The following table contains calculated ionisation energy, electron affinity and band gap for 12 films that contain bismuth. The calculations used HSE06 as implemented in VASP. The crystal structures were relaxed beforehand with PBEsol, a different method from the one used for these values.

```json
[
  {"crystal": "Tl2BiSbSe4(010)", "crystal structure": "C2/m", "film": "10.5 Å", "ionisation energy (eV)": 4.52, "electron affinity (eV)": 4.31, "band gap (eV)": 0.2},
  {"crystal": "Na2LiBi(10-10)", "crystal structure": "–", "film": "9 Å, Li at the surface", "ionisation energy (eV)": 3.62, "electron affinity (eV)": 3.29, "band gap (eV)": 0.3},
  {"crystal": "Na3Bi(0001)", "crystal structure": "P6_3/mmc", "film": "14.4 Å", "ionisation energy (eV)": 3.10, "electron affinity (eV)": 2.65, "band gap (eV)": 0.5},
  {"crystal": "Na6BiSb(11-20)", "crystal structure": "P-6m2", "film": "10.7 Å", "ionisation energy (eV)": 3.67, "electron affinity (eV)": 2.92, "band gap (eV)": 0.8},
  {"crystal": "La2Zn2BiSbO2(100)", "crystal structure": "–", "film": "8 Å, Bi at the surface", "ionisation energy (eV)": 3.07, "electron affinity (eV)": 2.20, "band gap (eV)": 0.9},
  {"crystal": "SrMg2Bi2(11-20)", "crystal structure": "P-3m1", "film": "9.6 Å", "ionisation energy (eV)": 4.30, "electron affinity (eV)": 3.13, "band gap (eV)": 1.2},
  {"crystal": "In4BiSbP2(11-20)", "crystal structure": "–", "film": "9 Å, Bi at the surface", "ionisation energy (eV)": 4.93, "electron affinity (eV)": 3.46, "band gap (eV)": 1.5},
  {"crystal": "Al2BiAs(11-20)", "crystal structure": "P3m1", "film": "8.5 Å", "ionisation energy (eV)": 5.02, "electron affinity (eV)": 3.52, "band gap (eV)": 1.5},
  {"crystal": "AgBiO2(010)", "crystal structure": "C2/m", "film": "8.8 Å", "ionisation energy (eV)": 5.21, "electron affinity (eV)": 3.08, "band gap (eV)": 2.1},
  {"crystal": "NaBiS2(11-20)", "crystal structure": "–", "film": "8 Å, Bi at the surface", "ionisation energy (eV)": 5.23, "electron affinity (eV)": 2.73, "band gap (eV)": 2.5},
  {"crystal": "BiAsO4(001)", "crystal structure": "I4_1/a", "film": "11.6 Å", "ionisation energy (eV)": 8.17, "electron affinity (eV)": 4.26, "band gap (eV)": 3.9},
  {"crystal": "CdBiBrO2(010)", "crystal structure": "P2_1/m", "film": "6.3 Å", "ionisation energy (eV)": 6.67, "electron affinity (eV)": 2.60, "band gap (eV)": 4.1}
]
```

CdBiBrO2(010) has the largest band gap in the table, 4.1 eV. The smallest value, 0.2 eV, belongs to Tl2BiSbSe4(010). The table shows a tendency for the ionisation energy to rise with the band gap. Contrary to this tendency, the ionisation energy of La2Zn2BiSbO2(100) (3.07 eV) is lower than that of Tl2BiSbSe4(010) (4.52 eV), even though the band gap of La2Zn2BiSbO2(100) (0.9 eV) is larger than that of Tl2BiSbSe4(010) (0.2 eV). Among the crystals, the 4 that contain oxygen average 2.8 eV in band gap, against 1.1 eV for the remainder.